The table lists 7 single layers with their minimum direct gap and electron affinity. All values were calculated with LDA in VASP. The atomic positions and cells had been relaxed with rVV10 before these runs.

```
crystal   minimum direct gap (eV)  electron affinity (eV)
SnO                          2.79                   3.183
SnS                          1.49                   3.479
Ge2SeS                       1.43                   3.647
Ge2BrN                       1.19                   4.695
Bi4Se3S3                     1.08                   4.656
SnSe                         0.95                   3.765
SnSb2Te4                     0.76                   4.638
```

Crystals with a larger electron affinity mostly have a smaller minimum direct gap. There are exceptions. SnSe and Ge2BrN are a counterexample. With 4.695 eV against 3.765 eV, Ge2BrN has the larger electron affinity. But its minimum direct gap is larger: 1.19 eV, against 0.95 eV for SnSe. The minimum direct gap is largest for SnO (2.79 eV) and smallest for SnSb2Te4 (0.76 eV).